# Numerical results for point defects in crystals that contain gallium: change in volume per atom and distance to the site's neighbours

The following table holds the change in volume per atom and distance to the site's neighbours of 10 point defects in crystals that contain gallium. The values come from calculations in UPET with PET-OMAD-S.

```
crystal,crystal structure,defect,change in volume (%),mean distance to neighbours (Å)
GaN,Cmc2_1,"25% C, +1.2% biaxial strain in the (11-20) plane",0.80,1.99
Al2Ga3N5,Cm,6.67% O,0.24,2.00
Ga6AsP5,Cm,"Si-doped, cell of 36 atoms",-0.43,2.37
AlGa2Sb2As,P3m1,"Ge-doped, cell of 24 atoms",-1.84,2.44
GaCuS2,I-42d,"Hg-doped, cell of 32 atoms",2.62,2.51
GaIn2As3,P3m1,16.7% Ge,0.48,2.53
GaInAs2,Cm,8.33% S,-0.37,2.58
Ga2In5As5P2,R3m,"S-doped, cell of 42 atoms",0.26,2.59
GaIn4As3P2,R3m,16.7% Te,2.61,2.86
Nb3Ga,Pm-3n,12.5% Al,0.16,2.87
```

- No consistent trend connects the change in volume per atom with the distance to the site's neighbours here.
- For the 4 crystals that contain indium, the mean distance to the site's neighbours is 2.64 Å. The remaining entries average 2.36 Å.
- The distance to the site's neighbours is largest for Nb3Ga with 12.5% Al, at 2.87 Å, and smallest for GaN with 25% C, at 1.99 Å.